## Computed values of maximum atomic spin moment and formation energy across crystals that contain tungsten

Calculations with PBE in GPAW 26.7.0 were carried out for 14 crystals that contain tungsten. The table gives the resulting maximum atomic spin moment and formation energy.

| crystal | max. spin moment of an atom (μB) | formation energy (eV/atom) |
|---|---|---|
| Ti3WO8 (C222) | 0.433 | -2.6893 |
| VWCl2F6 (Fm-3m) | 2.498 | -1.7396 |
| Co2ReWO8 (P2) | 2.370 | -1.4743 |
| Co2WTeO8 (P2) | 2.555 | -1.2679 |
| TiCo3Ni3W (Pmm2) | 0.310 | -0.2230 |
| Mn2AlW (Heusler) | 0.613 | -0.2195 |
| TiAl4W (F222) | 0.414 | -0.1119 |
| Ta4Co2WMo (P4/nmm) | 1.076 | -0.1088 |
| TaCo4W (F-43m) | 0.318 | -0.0927 |
| Fe3WMo2Ge2 (Pmm2) | 2.240 | 0.0954 |
| Co2Ru4WMo (P-6m2) | 1.377 | 0.1382 |
| TiCu4W (F-43m) | 0.552 | 0.2003 |
| VWSb2 (P-3m1) | 1.550 | 0.3243 |
| FeWSn2 (P2_1) | 2.124 | 0.3845 |

The maximum atomic spin moment ranges from 0.310 μB for TiCo3Ni3W to 2.555 μB for Co2WTeO8. The maximum atomic spin moment and the formation energy do not appear to be related in any systematic way here. Dividing the table into the 4 crystals that contain titanium and the remainder gives mean maximum atomic spin moments of 0.427 μB and 1.672 μB, respectively.

It should be borne in mind that these calculations do not show whether every crystal listed can be made. Some are known only as hypothetical structures.